## Volume per atom, longitudinal speed of sound and Debye temperature across crystals that contain tin

The volume per atom, longitudinal speed of sound and Debye temperature in this table came from WC calculations run in SIESTA 5.4.2, one for each of the 13 crystals that contain tin.

```
crystal,structure,volume per atom (Å³),longitudinal speed of sound (km/s),elastic Debye temperature (K)
SnPb3Te4,Pm-3m,33.31,3.326,197
LaSn2Pb,P4/mmm,27.85,3.336,196
ZnCdSn2Sb4,I-4,33.35,3.533,192
LiPdSn2,Heusler,19.01,3.567,170
Sn3TeSe2,Immm,28.71,3.763,226
GeSn,P3m1,29.34,3.971,234
CoNiAu2Sn4,C2/m,19.37,4.098,251
Si2SnO6,C2,13.35,4.225,328
Mg3SnSe4,Pm-3m,22.70,4.896,330
SiSn,zinc blende,27.35,4.935,316
BaSnO3,cubic perovskite,14.35,6.267,509
Ba2ZrSnO6,Fm-3m,14.50,6.505,514
MgSnN2,R-3m,11.55,7.225,647
```

Looking down the longitudinal speed of sound column, MgSnN2 came out on top with 7.225 km/s, while SnPb3Te4 was at the other end with 3.326 km/s. We saw longitudinal speed of sound follow Debye temperature in the main, so that a higher Debye temperature usually went with a higher longitudinal speed of sound.

SnPb3Te4 and LiPdSn2 were among the cases that broke the trend. With 197 K, SnPb3Te4 had a Debye temperature that was higher than the 170 K of LiPdSn2, and still its longitudinal speed of sound of 3.326 km/s was lower than the 3.567 km/s of LiPdSn2. The 3 crystals that contain oxygen had a mean longitudinal speed of sound of 5.666 km/s, compared with 4.265 km/s for the others.